Comparing crystals that contain tantalum by transverse speed of sound and shear modulus

This step of the workflow collects the transverse speed of sound and shear modulus of 7 crystals that contain tantalum, each calculated with MACE-MPA-0 using MACE.

| crystal | transverse speed of sound (km/s) | shear modulus (GPa) |
|---|---|---|
| Ta3WN4 (Imm2) | 2.87 | 126 |
| LuTaO4 (C2) | 2.56 | 60 |
| TaNb5 (F-43m) | 2.07 | 41 |
| TaWMoN3 (R3) | 3.69 | 183 |
| Ta5V3N8 (Fmm2) | 3.32 | 131 |
| TaAl2Ni (Heusler) | 1.60 | 22 |
| Ta5Nb3N8 (Amm2) | 3.74 | 174 |

As a general tendency, the shear modulus and the transverse speed of sound rise together: crystals whose shear modulus is higher usually have a higher transverse speed of sound. Ta5Nb3N8 and TaWMoN3 are one counterexample. The shear modulus of TaWMoN3 (183 GPa) is higher than that of Ta5Nb3N8 (174 GPa), but the transverse speed of sound of TaWMoN3 (3.69 km/s) is lower than that of Ta5Nb3N8 (3.74 km/s). The 4 crystals that contain nitrogen have a mean transverse speed of sound of 3.41 km/s, against 2.08 km/s for the rest.